The table below lists the maximum atomic spin moment and gap between filled and empty levels of 8 nickel-doped crystals, all calculated with r2SCAN in VASP 6.6.1.

| crystal | crystal structure | defect | max. spin moment of an atom (μB) | gap between filled and empty levels (eV) |
|---|---|---|---|---|
| Cu2ZnSnSe4 | I-4 | Ni-doped, cell of 40 atoms | 1.23 | 0.00 |
| InGeSbTe4 | – | Ni-doped, sheet, cell of 28 atoms | 0.75 | 0.00 |
| Ca4BiAs | I4mm | Ni-doped, cell of 30 atoms | 0.19 | 0.00 |
| SiC | P3m1 | Ni-doped, cell of 70 atoms | 1.07 | 0.00 |
| CdTe | zinc blende | Ni-doped, cell of 32 atoms | 1.16 | 0.00 |
| AlBO3 | R-3c | Ni-doped, cell of 40 atoms | 1.99 | 0.32 |
| Al2O3 | R-3c | Ni-doped, cell of 70 atoms | 2.00 | 0.38 |
| KFeSe2 | C2/c | Ni-doped, cell of 32 atoms | 3.38 | 0.60 |

Of all entries, Ni-doped Ca4BiAs has the smallest maximum atomic spin moment at 0.19 μB, whereas Ni-doped KFeSe2 reaches 3.38 μB, the largest maximum atomic spin moment listed. Crystals with a larger maximum atomic spin moment tend to have a larger gap between filled and empty levels as well.